The table lists the elastic constant C33, elastic constant C11, maximum zone-centre phonon frequency without LO shift and elastic constant C13 of 12 crystals that contain oxygen, calculated with MACE-MPA-0 in MACE.

<table>
<tr><th>crystal</th><th>structure</th><th>C33 (GPa)</th><th>C11 (GPa)</th><th>max. phonon at Γ, no LO shift (cm⁻¹)</th><th>C13 (GPa)</th></tr>
<tr><td>Sr3HfMoO7</td><td>I4mm</td><td>223</td><td>233.3</td><td>637.31</td><td>85.01</td></tr>
<tr><td>Al3InO6</td><td>R-3</td><td>356</td><td>376.7</td><td>735.18</td><td>110.64</td></tr>
<tr><td>Ba3Bi2O6</td><td>I4/mmm</td><td>110</td><td>143.3</td><td>538.38</td><td>28.50</td></tr>
<tr><td>RbLaAu4O8</td><td>I-4</td><td>210</td><td>116.0</td><td>593.54</td><td>67.46</td></tr>
<tr><td>InAg3O2</td><td>R-3m</td><td>65</td><td>30.4</td><td>423.95</td><td>36.11</td></tr>
<tr><td>Sr4As2O</td><td>I4/mmm</td><td>82</td><td>101.2</td><td>312.94</td><td>26.01</td></tr>
<tr><td>LaScCu2Te2O2</td><td>P4mm</td><td>80</td><td>126.2</td><td>427.09</td><td>41.34</td></tr>
<tr><td>CoBiSO2</td><td>P4mm</td><td>96</td><td>114.5</td><td>353.28</td><td>34.64</td></tr>
<tr><td>YbLaTi2O6</td><td>P4/mmm</td><td>315</td><td>333.7</td><td>618.06</td><td>111.73</td></tr>
<tr><td>SrTi2PbO6</td><td>I4mm</td><td>79</td><td>279.9</td><td>793.45</td><td>71.91</td></tr>
<tr><td>Zr2AuBiO6</td><td>P4/mmm</td><td>281</td><td>263.0</td><td>686.19</td><td>131.01</td></tr>
<tr><td>In2TeO2</td><td>I4/mmm</td><td>78</td><td>128.8</td><td>505.47</td><td>34.18</td></tr>
</table>

At 793.45 cm⁻¹, the maximum zone-centre phonon frequency without LO shift of SrTi2PbO6 is the highest in the table. At 312.94 cm⁻¹, that of Sr4As2O is the lowest. In general, the elastic constant C11 increases with the maximum zone-centre phonon frequency without LO shift, though not in every case. Compare RbLaAu4O8 and In2TeO2. With 593.54 cm⁻¹, the maximum zone-centre phonon frequency without LO shift of RbLaAu4O8 is higher than the 505.47 cm⁻¹ of In2TeO2, yet its elastic constant C11, 116.0 GPa, is lower than 128.8 GPa.

The calculations say nothing about whether all of these crystals can be prepared. A number of them are purely hypothetical so far.